Computed values for films that contain scandium: ionisation energy, electron affinity and minimum direct gap

Here is what I got for 8 films that contain scandium. The table lists their ionisation energy, electron affinity and minimum direct gap, all calculated with optB88-vdW in CP2K 2026.2. The crystal structures come from a prior PBEsol relaxation.

```
crystal             crystal structure                    film  ionisation energy (eV)  electron affinity (eV)  minimum direct gap (eV)
Sc2AlIn2N5(010)                  Imm2                   4.5 Å                    4.50                     3.5                      1.0
YSc3InN5(010)                    Imm2                   9.2 Å                    4.05                     3.3                      0.8
Sc2Al3B5N10(11-20)                  –  7 Å, Sc at the surface                    3.59                     1.7                      1.9
ScGaN2(10-10)                    R-3m                   5.4 Å                    3.86                     2.9                      0.9
CsScF4(100)                     I-4m2                   8.1 Å                    8.28                     2.0                      6.3
ScAlN2(11-20)                    R-3m                   9.1 Å                    4.08                     3.1                      1.3
Y2Sc3N5(010)                     Immm                   9.3 Å                    3.59                     3.4                      0.2
ScInO3(001)                      C2/m                  13.1 Å                    6.83                     4.1                      2.8
```

I see a tendency for a higher ionisation energy to come with a larger minimum direct gap, with a few entries that don't follow it. It doesn't hold for every pair. For YSc3InN5(010) I get an ionisation energy of 4.05 eV and a minimum direct gap of 0.8 eV, for Sc2Al3B5N10(11-20) an ionisation energy of 3.59 eV and a minimum direct gap of 1.9 eV, so YSc3InN5(010) has the higher ionisation energy but its minimum direct gap is smaller.